## Calculated minimum direct gap, density and mean nearest-neighbour distance of crystals that contain titanium

The following table presents calculated values of the minimum direct gap, density and mean nearest-neighbour distance for 12 crystals that contain titanium. The calculations were performed in the unnamed code with r2SCAN+D3(BJ)-ATM. Unlike the other columns, the mean atomic mass is not calculated but is determined by the formula alone.

\begin{tabular}{lrrrrr}
\hline
crystal & structure & mean atomic mass (u) & minimum direct gap (eV) & density (g/cm³) & mean nearest-neighbour distance (Å) \\
\hline
Li2TiF6 & P4\_2/mnm & 20 & 5.11 & 3.114 & 1.90 \\
ZrHfTi2O8 & Cm & 41 & 3.87 & 5.171 & 1.91 \\
Sr2TiSnO6 & Pmm2 & 44 & 3.23 & 5.755 & 2.10 \\
Lu2Ti2O7 & Fd-3m & 51 & 3.14 & 7.455 & 2.00 \\
TiO2 & I4\_1/amd & 27 & 2.87 & 3.901 & 1.93 \\
SrCaTi2O6 & I-42m & 32 & 2.63 & 4.626 & 2.06 \\
SrCaTi2O6 & Cmmm & 32 & 2.60 & 4.604 & 2.06 \\
ZrTi3O8 & Cmmm & 30 & 2.47 & 4.588 & 1.96 \\
Ba3Ti2SnO9 & P4/mmm & 51 & 2.38 & 6.503 & 2.16 \\
Zr4TiO10 & Immm & 38 & 2.30 & 5.993 & 2.15 \\
TiSi3O8 & Cmmm & 22 & 2.23 & 4.291 & 1.79 \\
TiSiC2 & R3m & 25 & 1.65 & 3.571 & 1.93 \\
\hline
\end{tabular}

The mean atomic mass and the density tend to increase together: crystals with a higher mean atomic mass mostly show a higher density. Compared with Zr4TiO10, ZrHfTi2O8 has the higher mean atomic mass (41 u against 38 u) and nevertheless the lower density (5.171 g/cm³ against 5.993 g/cm³), contrary to the tendency. The volume per atom of ZrHfTi2O8 is 13.2 Å³, compared with 10.6 Å³ for Zr4TiO10. This alone explains why ZrHfTi2O8 is the less dense of the two despite its heavier atoms, since density is obtained by dividing the mean atomic mass by the volume per atom. The highest density in the table belongs to Lu2Ti2O7, at 7.455 g/cm³, while the lowest is that of Li2TiF6, at 3.114 g/cm³.